Density, minimum optical phonon frequency and volume per atom of 10 crystals of space group P-4m2, from Stillinger-Weber calculations in LAMMPS 22 Jul 2025. Mean atomic mass: from the formula, not from the calculations.

```
crystal    density (g/cm³)  mean atomic mass (u)  min. optical phonon at Γ (cm⁻¹)  volume per atom (Å³)
Hg4Te3Se             8.136                158.02                             36.5                 32.25
Hg4Se3S              8.130                133.92                             43.9                 27.35
Hg4TeSeS2            8.016                134.13                             23.1                 27.79
CdHg3Te4             7.527                153.07                             37.2                 33.77
HgCdTe2              6.971                142.05                             63.9                 33.84
CdHgS2               6.266                 94.28                            102.5                 24.98
Zn3HgSe4             6.154                 89.08                             52.3                 24.04
Cd2SeS               5.315                 83.96                            118.1                 26.23
Zn3HgS4              5.180                 65.62                             53.9                 21.04
Zn4TeS3              4.556                 60.66                             66.0                 22.11
```

Crystals with a higher minimum optical phonon frequency mostly have a lower density. For CdHgS2 the minimum optical phonon frequency is higher than for Zn3HgS4 (102.5 cm⁻¹, 53.9 cm⁻¹), but the density is higher (6.266 g/cm³, 5.180 g/cm³). The highest minimum optical phonon frequency belongs to Cd2SeS at 118.1 cm⁻¹, the lowest minimum optical phonon frequency to Hg4TeSeS2 at 23.1 cm⁻¹.